Densities of states near the Fermi level in crystals of space group Pm-3n

I calculated the densities of states near the Fermi level of 10 crystals of space group Pm-3n with WC, using SIESTA, and the table lists the results. The structures used here had been relaxed beforehand with PBEsol, not with the method of the calculations themselves. Of the quantities listed, only the mean atomic mass is not a calculated value, because it is given by the formula.

```
crystal  DOS within 0.2 eV of the Fermi level (states/eV per atom)  mean atomic mass (u)
V3Ga                                                         1.671                    56
V3Si                                                         1.478                    45
Mn3Ga                                                        1.420                    59
Ta3Au                                                        1.389                   185
PtMo3                                                        1.012                   121
Nb3Rh                                                        0.772                    95
Fe3Si                                                        0.746                    49
Cr3Si                                                        0.676                    46
Mo3Si                                                        0.485                    79
GaMo3                                                        0.447                    89
```

I find no clear connection between mean atomic mass and density of states near the Fermi level among these crystals. The density of states near the Fermi level ranges from 0.447 states/eV per atom for GaMo3 to 1.671 states/eV per atom for V3Ga. Taking only the 3 crystals that contain molybdenum, I get a mean density of states near the Fermi level of 0.648 states/eV per atom. For the rest the mean is 1.165 states/eV per atom.